# Table of bulk modulus, longitudinal speed of sound and transverse speed of sound for crystals of four elements

The table lists 14 crystals of four elements with their bulk modulus, longitudinal speed of sound and transverse speed of sound. All values were calculated with MACE-MPA-0 in MACE 0.3.16.

```
crystal     structure  bulk modulus (GPa)  longitudinal speed of sound (km/s)  transverse speed of sound (km/s)
CoNiPdPt         P2/m              201.02                               4.977                             2.609
MgZnCd2O4          Cm               99.70                               4.986                             2.211
Zn2CdCuO4          Pm              111.67                               5.011                             2.098
BaZrSeO2       P4/mmm               90.02                               5.294                             2.978
Hf2TiWO8         C222              155.40                               5.412                             2.458
Ba2HfRuO6       Fm-3m              166.77                               6.045                             3.329
HfW2MoN4        P-3m1              354.56                               6.454                             3.447
HfTaWC3          Imm2              352.40                               6.593                             3.740
VW2Si4Ge2          Cm              213.04                               6.812                             4.130
Sc2AlGaN4         I-4              138.07                               7.186                             3.518
Nb2VCN2        I4/mmm              292.53                               7.636                             3.645
Ti2VSi4Ge2       C222              156.95                               7.641                             4.622
AlB4AsP4         Imm2              113.73                               7.710                             4.336
HfTi2SiO8        C2/m              215.37                               8.057                             4.527
```

Crystals with a higher transverse speed of sound tend to have a higher longitudinal speed of sound as well. The rule is not strict. CoNiPdPt is an exception. Its transverse speed of sound is higher than that of Zn2CdCuO4 (2.609 km/s against 2.098 km/s). Yet its longitudinal speed of sound, 4.977 km/s, is lower than that of Zn2CdCuO4, 5.011 km/s.